Films that contain cobalt: work function and density of states near the Fermi level

We calculated the work function and density of states near the Fermi level of 8 films that contain cobalt with LDA. The calculations used Quantum ESPRESSO. The table gives the results. All geometries had been optimized with PBEsol before this work.

```
crystal        crystal structure                    film  work function (eV)  DOS within 0.2 eV of the Fermi level (states/eV per atom)
Co3BP2(100)                    –   8 Å, B at the surface               5.424                                                        0.6
CoP(100)                       –   8 Å, P at the surface               5.330                                                        0.7
FeCo(110)              CsCl type                   9.9 Å               5.209                                                        0.7
BaCo2Ge2(100)             I4/mmm                   9.9 Å               3.984                                                        0.8
Ti2Co(101)                I4/mmm                  11.3 Å               3.378                                                        1.1
CoNiSi4(100)              P4/nmm                   7.5 Å               5.182                                                        0.4
Al2CoRu(110)              P4/mmm                   8.2 Å               5.053                                                        1.0
CoSi2(110)                     –  8 Å, Si at the surface               5.212                                                        0.7
```

- The highest density of states near the Fermi level in the table belongs to Ti2Co(101) (1.1 states/eV per atom). The lowest density of states near the Fermi level belongs to CoNiSi4(100) (0.4 states/eV per atom).
- In most cases, a higher density of states near the Fermi level goes with a smaller work function.
- Compare CoP(100) with CoNiSi4(100). The density of states near the Fermi level of CoP(100) is higher, at 0.7 states/eV per atom against 0.4 states/eV per atom. But its work function is larger, at 5.330 eV against 5.182 eV.